PBEsol calculations in the unnamed plane-wave code give the change in volume per atom, gap between filled and empty levels and distance to the site's neighbours of the 10 selenium-doped crystals listed here.

\begin{tabular}{lrrrrr}
\hline
crystal & crystal structure & defect & change in volume (\%) & gap between filled and empty levels (eV) & mean distance to neighbours (Å) \\
\hline
Li2O & Pnma & Se-doped, cell of 48 atoms & 7.977 & 4.869 & 2.339 \\
MgSiO3 & Pnma & Se-doped, cell of 40 atoms & 6.228 & 3.700 & 2.280 \\
InN & rock salt & Se-doped, cell of 32 atoms & 5.748 & 0.000 & 2.569 \\
Al4Bi2O9 & Pbam & Se-doped, cell of 30 atoms & 5.308 & 1.886 & 2.481 \\
Sr3Ti2O7 & I4/mmm & Se-doped, cell of 48 atoms & 3.641 & 1.310 & 2.403 \\
In3As2P & Pmm2 & Se-doped, cell of 24 atoms & 2.220 & 0.000 & 2.739 \\
K2PtCl4 & P4/mmm & Se-doped, cell of 28 atoms & 1.344 & 0.185 & 2.334 \\
ZnCd5S6 & P3m1 & Se-doped, cell of 36 atoms & 0.750 & 1.064 & 2.553 \\
InGaZnO4 & R3m & Se-doped, cell of 28 atoms & 0.552 & 0.000 & 2.147 \\
Cs3RbI2Br2 & R-3m & Se-doped, cell of 32 atoms & -0.929 & 0.000 & 3.688 \\
\hline
\end{tabular}

The change in volume per atom is largest for Se-doped Li2O and smallest for Se-doped Cs3RbI2Br2, at 7.977 % and −0.929 %. The change in volume per atom mostly rises with the gap between filled and empty levels: a larger gap between filled and empty levels tends to mean a larger change in volume per atom. Exceptions exist. For Se-doped ZnCd5S6, the gap between filled and empty levels is 1.064 eV and the change in volume per atom 0.750 %, for Se-doped InN they are 0.000 eV and 5.748 %, so the gap between filled and empty levels of Se-doped ZnCd5S6 is larger while its change in volume per atom is smaller. Averaged over the 5 crystals that contain oxygen, the change in volume per atom is 4.741 %, against 1.827 % for the others.